# Calculated surface energy and mean nearest-neighbour distance of films with (11-20) faces

Calculated with PET-OMat-S in UPET 0.3.1, the surface energy and mean nearest-neighbour distance of 10 films with (11-20) faces are collected in the table below.

| crystal | crystal structure | film | surface energy (J/m²) | mean nearest-neighbour distance (Å) |
|---|---|---|---|---|
| HfNbN2(11-20) | P-6m2 | 7.6 Å | 2.1 | 2.14 |
| Si3SnC4(11-20) | P3m1 | 8.1 Å | 1.9 | 1.88 |
| MoSiC2(11-20) | P6_3mc | 6.2 Å | 1.9 | 1.88 |
| ZnCo(11-20) | WC type | 6.4 Å | 1.4 | 2.41 |
| TiAs(11-20) | P6_3/mmc | 9.1 Å | 1.3 | 2.50 |
| VN(11-20) | wurtzite | 8.9 Å | 1.2 | 1.88 |
| PdRuSi4(11-20) | R-3m | 6.1 Å | 1.1 | 2.42 |
| NiS(11-20) | NiAs type | 5.1 Å | 0.4 | 2.23 |
| GaIn2SbAs2(11-20) | P3m1 | 6.5 Å | 0.4 | 2.62 |
| GaInSbP(11-20) | R3m | 8.6 Å | 0.2 | 2.53 |

By and large, mean nearest-neighbour distance decreases as surface energy increases across these crystals. Compare TiAs(11-20) with NiS(11-20). The surface energy of TiAs(11-20) is higher (1.3 J/m² against 0.4 J/m²), yet its mean nearest-neighbour distance (2.50 Å) is larger than that of NiS(11-20) (2.23 Å).